**Elastic constant C33, bulk modulus, elastic constant C13 and elastic constant C44 across crystals that contain iodine**

We worked through 16 crystals that contain iodine in UPET, computing the elastic constant C33, bulk modulus, elastic constant C13 and elastic constant C44 of each with PET-MAD-S 1.6, and the results went into the table below.

| crystal | C33 (GPa) | bulk modulus (GPa) | C13 (GPa) | C44 (GPa) |
|---|---|---|---|---|
| Au4IN (I-4m2) | 138.27 | 90.7 | 84.95 | 19 |
| Mg2PI (P3m1) | 95.92 | 46.7 | 19.92 | 9 |
| Nb2Se8I (I422) | 82.36 | 18.5 | 5.38 | 4 |
| LaSc2S4I (P4/mmm) | 72.15 | 50.4 | 29.70 | 1 |
| Ag3SI (R3) | 52.44 | 40.8 | 33.71 | 9 |
| Sr2TlAsI2 (P-6m2) | 48.96 | 25.5 | 16.44 | 14 |
| Li4AgI5 (I4/mmm) | 43.36 | 25.1 | 15.80 | 16 |
| LiCuIBr (P3m1) | 41.54 | 30.0 | 19.75 | 4 |
| K2Na3I5 (I4/mmm) | 36.54 | 15.2 | 5.81 | 6 |
| Cd2PI (R3m) | 34.69 | 26.8 | 9.68 | 5 |
| Li4PbSe2I2 (P4/mmm) | 33.39 | 24.6 | 15.71 | 11 |
| Cs2CuBiI6 (P4/mmm) | 31.78 | 20.4 | 12.69 | 9 |
| Cd2PI (P3m1) | 28.29 | 24.9 | 9.62 | 4 |
| Cs2IBr (P4/mmm) | 27.39 | 12.7 | 5.50 | 7 |
| Li3AuI4 (I4/mmm) | 26.57 | 26.1 | 16.95 | 10 |
| RbI3 (I4/mmm) | 9.50 | 12.2 | 2.32 | 2 |

Of all the crystals, Au4IN had the highest bulk modulus, 90.7 GPa, and RbI3 had the lowest bulk modulus, 12.2 GPa. When we lined up bulk modulus against elastic constant C13, the crystals with a higher bulk modulus mostly had a higher elastic constant C13 too, though not in every case. One exception was Cd2PI (R3m) against Li4AgI5. Cd2PI (R3m) had the higher bulk modulus (26.8 GPa against 25.1 GPa), yet its elastic constant C13 was lower, 9.68 GPa against 15.80 GPa. We saw the same thing again with Cd2PI (P3m1) and Cs2CuBiI6. Of the two, Cd2PI (P3m1) had the higher bulk modulus (24.9 GPa versus 20.4 GPa), and still it had the lower elastic constant C13, 9.62 GPa versus 12.69 GPa.